Here are 9 crystals of space group P-43m with their band gaps. The values were calculated with LDA (VWN), using FLEUR. Before these calculations, the structures were relaxed with PBE, which is a different method from the one used for the values here. I should add that the mean atomic mass was not calculated in the runs. You get it from the formula alone.

```
crystal   mean atomic mass (u)  band gap (eV)
GaIn3Sb4                 112.7           0.00
Ga3InSb4                 101.4           0.00
In4SbAs3                 100.7           0.00
Si3Sn5                    84.7           0.00
Al3GaSb4                  79.7           0.28
GaAl3As4                  56.3           0.86
Si7Ge                     33.7           0.31
Si3C5                     18.0           1.34
Na5Li3O4                  16.6           2.55
```

There is a tendency for a larger band gap to go with a lower mean atomic mass. It is a tendency, not a strict rule. The tendency does not hold for GaAl3As4 and Si7Ge. Although GaAl3As4 has a larger band gap (0.86 eV against 0.31 eV), its mean atomic mass (56.3 u) is higher than that of Si7Ge (33.7 u). If you separate out the 4 crystals that contain antimony, their mean band gap is 0.07 eV, compared with 1.01 eV for the rest.